# Table of distance to the site's neighbours, density of states near the Fermi level and change in volume per atom, gold-doped crystals

Calculations with LDA in the unnamed code gave distance to the site's neighbours, density of states near the Fermi level and change in volume per atom for 8 gold-doped crystals. The results are listed below.

| crystal | crystal structure | defect | mean distance to neighbours (Å) | DOS within 0.4 eV of the Fermi level (states/eV per atom) | change in volume (%) |
|---|---|---|---|---|---|
| LaPd2As2 | I4/mmm | Au-doped, cell of 25 atoms | 2.5925 | 0.4 | 1.1 |
| Al6CuIrMo | I4mm | Au-doped, cell of 36 atoms | 2.5849 | 0.4 | 1.3 |
| Ba2CuHgO4 | P4/mmm | Au-doped, cell of 32 atoms | 2.0024 | 0.1 | 2.9 |
| CoNiCu2 | P4mm | Au-doped, −3.6% biaxial strain in the (001) plane, cell of 36 atoms | 2.5162 | 0.8 | 1.3 |
| Ti2Ag | I4/mmm | Au-doped, cell of 27 atoms | 2.8528 | 0.8 | 0.0 |
| LiAg7 | Fm-3m | Au-doped, cell of 32 atoms | 2.8207 | 0.3 | 0.2 |
| AlCu | C2/m | Au-doped, cell of 30 atoms | 2.6268 | 0.2 | 1.9 |
| Ni | fcc | Au-doped, cell of 27 atoms | 2.4973 | 1.5 | 2.6 |

Au-doped Ti2Ag has the largest distance to the site's neighbours in the table, 2.8528 Å. The smallest distance to the site's neighbours belongs to Au-doped Ba2CuHgO4, with 2.0024 Å. Where the distance to the site's neighbours is larger, the change in volume per atom is mostly smaller.

Au-doped AlCu does not follow this. Its distance to the site's neighbours is larger than that of Au-doped Al6CuIrMo, 2.6268 Å against 2.5849 Å. Yet its change in volume per atom is larger: 1.9 % against 1.3 %. Au-doped CoNiCu2 and Au-doped Ni almost match in distance to the site's neighbours (2.5162 Å, 2.4973 Å). In change in volume per atom they differ clearly (1.3 %, 2.6 %).